## Calculated electron affinity, ionisation energy and minimum direct gap for films that contain aluminium

The table lists 8 films that contain aluminium together with their electron affinity, ionisation energy and minimum direct gap. All values were calculated with optB88-vdW in CP2K. The crystal structures were relaxed beforehand with PBE, a different method from the one used for these values.

```
crystal,crystal structure,film,electron affinity (eV),ionisation energy (eV),minimum direct gap (eV)
Al4GaSbAs4(11-20),R3m,4.1 Å,3.655,5.483,1.98
AlGaB2N4(11-20),P3m1,4.3 Å,3.760,5.265,1.51
Al3Ga2SbAs4(11-20),R3m,8.2 Å,4.156,5.204,1.38
AlGa4As5(11-20),R3m,8.1 Å,3.925,5.051,1.22
Sc4AlInN6(010),Pmmn,9.4 Å,2.674,3.792,1.13
AlGaIn2N4(11-20),P3m1,8.4 Å,4.861,5.593,0.73
Al3As2P(11-20),P3m1,6.0 Å,5.191,5.621,0.52
HfAlN2F(11-20),P-6m2,8.3 Å,3.751,4.184,0.47
```

Of all the crystals here, Al3As2P(11-20) has the highest ionisation energy, with 5.621 eV. The lowest ionisation energy is found for Sc4AlInN6(010), with 3.792 eV. On the whole, a higher ionisation energy goes with a larger electron affinity in this table. A few crystals may not follow this. Al4GaSbAs4(11-20) and AlGa4As5(11-20) go against this tendency. Al4GaSbAs4(11-20) has the higher ionisation energy of the two (5.483 eV and 5.051 eV), but its electron affinity of 3.655 eV is smaller than that of AlGa4As5(11-20), which is 3.925 eV.